Below are surface energy, electron affinity, mean nearest-neighbour distance and ionisation energy for 7 films that contain tin. All values come from r2SCAN calculations run in the unnamed code.

| crystal | crystal structure | film | surface energy (J/m²) | electron affinity (eV) | mean nearest-neighbour distance (Å) | ionisation energy (eV) |
|---|---|---|---|---|---|---|
| Ba2SnPbO6(100) | I4/m | 11.8 Å | 1.1 | 5.540 | 2.165 | 6.2 |
| Sr2ZrSnO6(100) | P4/mbm | 5.8 Å | 1.2 | 2.307 | 2.084 | 5.7 |
| Si3GeSnC3(11-20) | P3m1 | 6.7 Å | 1.0 | 4.130 | 1.927 | 4.7 |
| SnSb2Te2S2(10-11) | R-3m | 10.6 Å | 0.1 | 4.375 | 2.697 | 4.4 |
| Si2GeSnC2(100) | I-4m2 | 3.5 Å | 0.9 | 3.601 | 1.954 | 4.1 |
| SrSnS2(010) | P2_1/c | 11.7 Å | 0.3 | 2.054 | 2.680 | 4.1 |
| Na6ZnSn2(010) | C2/m | 11.0 Å | 0.4 | 3.023 | 2.905 | 3.2 |

Surface energy and ionisation energy mostly change together, with higher surface energies going along with higher ionisation energies. Na6ZnSn2(010) and SnSb2Te2S2(10-11) go against this. Na6ZnSn2(010) has the higher surface energy (0.4 J/m² against 0.1 J/m²), yet its ionisation energy, 3.2 eV, is lower than that of SnSb2Te2S2(10-11), 4.4 eV.